Crystals of space group Cm: calculated bulk moduli

The table below lists the bulk moduli of 15 crystals of space group Cm, calculated at the PET-OMat-S+D3(BJ) level with UPET 0.3.1. The mean atomic mass requires no calculation, as it is fixed by the chemical formula.

| crystal | mean atomic mass (u) | bulk modulus (GPa) |
|---|---|---|
| Al3B2SbAs4 | 52.4 | 80 |
| AlGa2As3 | 65.2 | 69 |
| Ga3Se2S | 66.5 | 32 |
| W2MoSeS5 | 78.1 | 56 |
| AlGa2In3Se4S2 | 74.2 | 28 |
| In3Se2S | 89.1 | 28 |
| Zr2HfSe2S4 | 71.9 | 37 |
| Al8Te2Se3S3 | 50.3 | 27 |
| Al3Se2S | 45.2 | 29 |
| Cd3HgTeSe2S | 106.9 | 46 |
| Sb4Te3Se2S | 106.0 | 34 |
| Sc2Bi2Te3S3 | 98.7 | 37 |
| Mg3Zn3Te2Se4 | 70.0 | 50 |
| Sn2Se3S | 84.4 | 37 |
| HgSnSe2 | 119.3 | 25 |

- Within this table, the mean atomic mass and the bulk modulus show no clear relation to each other.
- A mean bulk modulus of 36 GPa is found for the 12 crystals that contain selenium, against 62 GPa for the remaining crystals.
- With mean atomic masses of 65.2 u and 66.5 u, AlGa2As3 and Ga3Se2S are nearly alike in this respect, whereas their bulk moduli, 69 GPa and 32 GPa, are clearly not.
- The series Al3Se2S 29 GPa, Ga3Se2S 32 GPa, In3Se2S 28 GPa shows a bulk modulus that rises at some steps down the group and falls at others.

Whether each of these crystals can actually be made cannot be decided from such calculations, and some are known only on paper.